# Films that contain silicon: band gap, electron affinity and ionisation energy

The table below gives the band gap, electron affinity and ionisation energy of 12 films that contain silicon, which I calculated with LDA in CP2K. Before these calculations, I relaxed all structures with r2SCAN.

```
crystal,crystal structure,film,band gap (eV),electron affinity (eV),ionisation energy (eV)
SiC(10-10),P6_3mc,"5.3 Å, H-capped",3.2,1.9,5.1
SiSn(11-20),wurtzite,"4.2 Å, H-capped",2.7,2.8,5.5
SiGe2(100),Imma,"4.0 Å, H-capped",2.1,2.6,4.8
GeSiC2(100),P-4m2,"11.0 Å, H-capped",1.9,2.6,4.6
SiGe(110),Imm2,"6.9 Å, H-capped",1.2,3.2,4.4
ZnSiP2(110),I-42d,7.6 Å,0.9,4.8,5.7
Si3GeSn2(100),Imm2,"6.1 Å, H-capped",0.9,3.6,4.5
CdSiSbN(11-20),P3m1,5.9 Å,0.8,4.3,5.1
Si4C(11-20),R3m,3.5 Å,0.7,4.5,5.2
Si3Sn(100),P2/m,"22.8 Å, H-capped",0.3,4.0,4.4
Si5C(100),I-4m2,"7.1 Å, H-capped",0.3,3.8,4.1
Si3C(11-20),P3m1,6.7 Å,0.2,4.6,4.8
```

I find the largest value of band gap for SiC(10-10), 3.2 eV, and the smallest for Si3C(11-20), 0.2 eV. As a rule, a larger electron affinity goes with a smaller band gap here, with some exceptions. The tendency does not hold for ZnSiP2(110) and Si3Sn(100). Although ZnSiP2(110) has the larger electron affinity, 4.8 eV compared with 4.0 eV, its band gap of 0.9 eV is larger than the 0.3 eV of Si3Sn(100).